Oxygen interstitials compared by defect formation energy and maximum gap near the Fermi level

Here we collect the defect formation energy and maximum gap near the Fermi level of 11 oxygen interstitials. Every value was calculated with PBE, using ABINIT 10.8.3.

```
crystal	crystal structure	defect	defect formation energy (eV)	max. gap near the Fermi level (eV)
SiO2	P4_2/mnm	O interstitial, cell of 25 atoms	9.3	4.98
Al2O3	R-3c	O interstitial, cell of 41 atoms	8.8	4.75
Si3N4	P31c	O interstitial, cell of 29 atoms	1.7	4.08
Al5GaN6	Cm	O interstitial, cell of 37 atoms	1.6	3.30
YGa2BiO6	R3	O interstitial, cell of 31 atoms	1.5	3.01
NaHO	P2_1/m	O interstitial, cell of 25 atoms	2.0	2.64
B6P	R-3m	O interstitial, cell of 29 atoms	-0.6	2.26
SiGe5N8	Pm	O interstitial, cell of 29 atoms	1.3	2.24
ZnGeN2	R-3m	O interstitial, cell of 29 atoms	0.1	1.70
SiC	P6_3mc	O interstitial, +4.5% biaxial strain in the (0001) plane, cell of 33 atoms	0.5	1.53
Si	diamond	O interstitial, cell of 33 atoms	-2.4	0.59
```

Of all the crystals in the table, the O interstitial in SiO2 has the highest defect formation energy at 9.3 eV, while the O interstitial in Si has the lowest defect formation energy at -2.4 eV. If you sort the crystals by defect formation energy, the maximum gap near the Fermi level generally climbs along with it, if not at every single step. Not all crystals follow this pattern. The defect formation energy is higher for the O interstitial in NaHO (2.0 eV) than for the O interstitial in Al5GaN6 (1.6 eV), whereas the maximum gap near the Fermi level of the O interstitial in NaHO (2.64 eV) is smaller than that of the O interstitial in Al5GaN6 (3.30 eV). Taking the 4 crystals that contain oxygen on their own, their defect formation energy averages 5.4 eV. For the remaining crystals the mean is 0.3 eV. All defects here are neutral. Their energies refer to atoms exchanged with the pure elements.